The table below lists the surface energy and mean nearest-neighbour distance of 10 films that contain selenium, all of which I calculated with CHGNet 0.3.0 in the chgnet package.

| crystal | crystal structure | film | surface energy (J/m²) | mean nearest-neighbour distance (Å) |
|---|---|---|---|---|
| Cs2Se(001) | Pnma | 10.7 Å | 0.050 | 3.481 |
| Sc2SeC(11-20) | R-3m | 5.3 Å | 1.171 | 2.369 |
| MgZnSe2(10-10) | P6_3mc | 3.6 Å | 0.247 | 2.434 |
| Cd2Hg2SeS3(11-20) | P3m1 | 6.4 Å | 0.119 | 2.534 |
| MgZn2Te2Se(010) | Imm2 | 6.4 Å | 0.192 | 2.555 |
| SnSe(110) | rock salt | 6.3 Å | 0.157 | 2.909 |
| MgCd5SeS5(10-10) | P31m | 6.2 Å | 0.198 | 2.502 |
| Ge2TeSe(010) | Cm | 10.1 Å | 0.153 | 2.676 |
| PdSe2(010) | Pa-3 | 12.7 Å | 0.044 | 2.504 |
| ZnSe(10-10) | wurtzite | 7.0 Å | 0.265 | 2.409 |

No crystal here exceeds the surface energy of Sc2SeC(11-20), which is 1.171 J/m², and none falls below that of PdSe2(010), which is 0.044 J/m². Where one crystal has a higher surface energy than another, its mean nearest-neighbour distance is usually smaller. The mean nearest-neighbour distance of SnSe(110) is larger than that of PdSe2(010) (2.909 Å against 2.504 Å), even though SnSe(110) has the higher surface energy (0.157 J/m² against 0.044 J/m²).